Crystals of space group Cm that contain sulfur, band gaps

The table gives band gaps for 7 crystals of space group Cm that contain sulfur, calculated with r2SCAN+rVV10 in VASP. All calculations use structures relaxed with PBE. Mean atomic masses come from the formulas, not from the calculations.

\begin{tabular}{lrr}
\hline
crystal & mean atomic mass (u) & band gap (eV) \\
\hline
Li4SiGeS6 & 27 & 2.6 \\
CsLiH4SO5 & 21 & 4.8 \\
ScInS3 & 51 & 1.5 \\
Zn4SeS3 & 55 & 2.2 \\
Cd2TeS & 96 & 0.8 \\
Mn2TeS & 67 & 0.5 \\
GeSnS2 & 64 & 0.3 \\
\hline
\end{tabular}

The largest band gap is that of CsLiH4SO5, at 4.8 eV, and the smallest is that of GeSnS2, at 0.3 eV. As a rule, though not in every case, the crystals with a higher mean atomic mass have a smaller band gap. The tendency fails for Cd2TeS and GeSnS2: mean atomic mass 96 u against 64 u, band gap 0.8 eV against 0.3 eV. The crystal with the higher mean atomic mass, Cd2TeS, has the larger band gap.